For 6 crystals of space group Amm2 that contain oxygen, minimum direct gaps were calculated with WC using FLEUR MaX-R8.1 and are tabulated below. Before these calculations, each structure was relaxed with LDA. The mean atomic mass requires no calculation, only the formula.

```
crystal    mean atomic mass (u)  minimum direct gap (eV)
MgZrO3                       33                      2.4
CaSnO3                       41                      2.5
ZrGeO3                       42                      3.0
SrZrO3                       45                      3.7
BaSrHf2O6                    68                      3.8
BaHf2PbO6                    80                      3.9
```

The minimum direct gap is largest for BaHf2PbO6 (3.9 eV) and smallest for MgZrO3 (2.4 eV). Sorted by minimum direct gap, the crystals stand in the same order as sorted by mean atomic mass, without exception.